For 7 point defects in crystals that contain sulfur, the outward shift of the neighbours and maximum shift of a host atom given below were calculated with MACE-MPA-0 using MACE.

```
crystal,crystal structure,defect,mean outward shift of neighbours (Å),max. shift of a host atom (Å)
Hf2S,P6_3/mmc,"S vacancy, cell of 23 atoms",-0.03,0.038
ScCuS2,P3m1,"Cu vacancy, cell of 35 atoms",0.02,0.049
Zr2SN2,P6_3/mmc,"N vacancy, cell of 29 atoms",0.07,0.087
Zr2CS,P6_3/mmc,"C-on-S antisite, cell of 32 atoms",-0.15,0.149
CaLa2S4,I-42d,"S vacancy, cell of 27 atoms",0.01,0.305
ZnHgSeSO8,Pm,"O vacancy (site 3 of 6), cell of 23 atoms",-0.18,0.320
Ga4TeSeS2,–,"S vacancy (site 1 of 2), sheet, cell of 31 atoms",-0.31,0.346
```

The outward shift of the neighbours ranges from -0.31 Å for the S vacancy in Ga4TeSeS2 to 0.07 Å for the N vacancy in Zr2SN2. A larger outward shift of the neighbours tends to go with a smaller maximum shift of a host atom in this table. The N vacancy in Zr2SN2 and the S vacancy in Hf2S go against this tendency: the N vacancy in Zr2SN2 has the larger outward shift of the neighbours (0.07 Å against -0.03 Å), yet its maximum shift of a host atom, 0.087 Å, is larger than that of the S vacancy in Hf2S, 0.038 Å.